## Table of maximum atomic spin moment and density of states near the Fermi level for point defects in crystals that contain oxygen

The following data cover 12 point defects in crystals that contain oxygen. For each, the table gives the maximum atomic spin moment and density of states near the Fermi level, calculated with PBEsol in the unnamed plane-wave code.

\begin{tabular}{lrrrr}
\hline
crystal & crystal structure & defect & max. spin moment of an atom (μB) & DOS within 0.4 eV of the Fermi level (states/eV per atom) \\
\hline
LaNiO3 & R-3c & Ca-doped, cell of 40 atoms & 0.0 & 0.459 \\
NbVO4 & Imm2 & 25\% N & 0.6 & 0.342 \\
Sr3ZrTiRuO9 & P3m1 & 16.7\% La & 0.8 & 0.221 \\
Fe2O3 & R-3c & 4.17\% F & 0.9 & 0.747 \\
VO2 & rutile & 25\% F & 1.2 & 0.466 \\
VBrO & – & 12.5\% Cl, sheet & 1.6 & 0.722 \\
IrO2 & P4\_2/mnm & Cr-doped, cell of 24 atoms & 1.7 & 0.439 \\
LaCoO3 & R-3c & Sn-doped, cell of 40 atoms & 1.9 & 0.469 \\
Al2Co3GeO8 & Imm2 & Ni-doped, cell of 28 atoms & 2.2 & 0.386 \\
VMnO4 & Cmmm & 12.5\% Ti & 2.3 & 0.402 \\
Sr3Fe2Cl2O5 & I4/mmm & 12.5\% Te & 2.9 & 0.324 \\
InFe3O6 & R3 & Fe-on-In antisite, cell of 40 atoms & 3.5 & 0.703 \\
\hline
\end{tabular}

Sorting the table by the maximum atomic spin moment leaves the density of states near the Fermi level without any clear pattern. Averaged over the 3 crystals that contain iron, the maximum atomic spin moment is 2.4 μB, compared with 1.4 μB for the rest.